Below are band gaps of 7 crystals of three elements. None of the values is measured. They were computed in the unnamed code with DD-r2SCANH+SOC. The geometries are HSE06-relaxed. Mean atomic mass is derived from the formula. It is not an output of the calculations.

<table>
<tr><th>crystal</th><th>band gap (eV)</th><th>mean atomic mass (u)</th></tr>
<tr><td>Cu2PbO2 (I4_1/amd)</td><td>1.42</td><td>73.3</td></tr>
<tr><td>BaSr3O4 (Pm-3m)</td><td>5.02</td><td>58.0</td></tr>
<tr><td>SrCu2O2 (I4_1/amd)</td><td>3.57</td><td>49.3</td></tr>
<tr><td>LaCuO2 (R-3m)</td><td>4.50</td><td>58.6</td></tr>
<tr><td>Sr3CdO4 (Pm-3m)</td><td>2.76</td><td>54.9</td></tr>
<tr><td>Sr3MgO4 (Pm-3m)</td><td>4.94</td><td>43.9</td></tr>
<tr><td>ScInS2 (P6_3/mmc)</td><td>1.08</td><td>56.0</td></tr>
</table>

BaSr3O4 has the largest band gap in the table: 5.02 eV. ScInS2 has the smallest: 1.08 eV. In this set, the mean atomic mass does not follow the band gap in any clear way.